Formation energy, shear modulus and elastic constant C11 of crystals that contain nitrogen

For 15 crystals that contain nitrogen, the formation energy, shear modulus and elastic constant C11 were computed at the PET-OMAD-S level in UPET and are listed here.

| crystal | structure | formation energy (eV/atom) | shear modulus (GPa) | C11 (GPa) |
|---|---|---|---|---|
| Ga2In4Sb5N | P3m1 | 0.073 | 13 | 57.78 |
| In5As2PN2 | R3m | 0.066 | 26 | 105.90 |
| InAg2IN2 | I-4m2 | 0.522 | 25 | 165.57 |
| ScInN2 | I-42d | −0.867 | 43 | 171.17 |
| InAlN2 | I-42d | −0.731 | 74 | 221.89 |
| B5As2PN2 | R3m | −0.097 | 87 | 264.47 |
| Y2InN3 | I4/mmm | −1.188 | 104 | 293.67 |
| Y2Sc2GaN5 | I4/mmm | −1.541 | 122 | 335.83 |
| Zr2Hf2N3 | R3m | −1.697 | 96 | 354.34 |
| Sc4GaN5 | R-3m | −1.706 | 120 | 391.44 |
| Zr2TiN3 | I4/mmm | −1.917 | 138 | 414.06 |
| HfTaN2 | P-3m1 | −1.319 | 153 | 450.91 |
| HfMo2N3 | P-3m1 | −0.803 | 115 | 467.77 |
| TaNb2CN2 | P-6m2 | −1.032 | 173 | 501.03 |
| VN | NiAs type | −1.298 | 232 | 547.64 |

The highest formation energy in the table was found for InAg2IN2, at 0.522 eV/atom. The lowest formation energy was that of Zr2TiN3, at −1.917 eV/atom. As a tendency, a higher shear modulus went with a lower formation energy in this table. Comparing TaNb2CN2 with Zr2Hf2N3 gave an exception. TaNb2CN2 had a higher shear modulus, 173 GPa against 96 GPa, and still a formation energy that was higher, −1.032 eV/atom against −1.697 eV/atom. The 6 crystals that contain indium had a mean formation energy of −0.354 eV/atom, the others one of −1.268 eV/atom.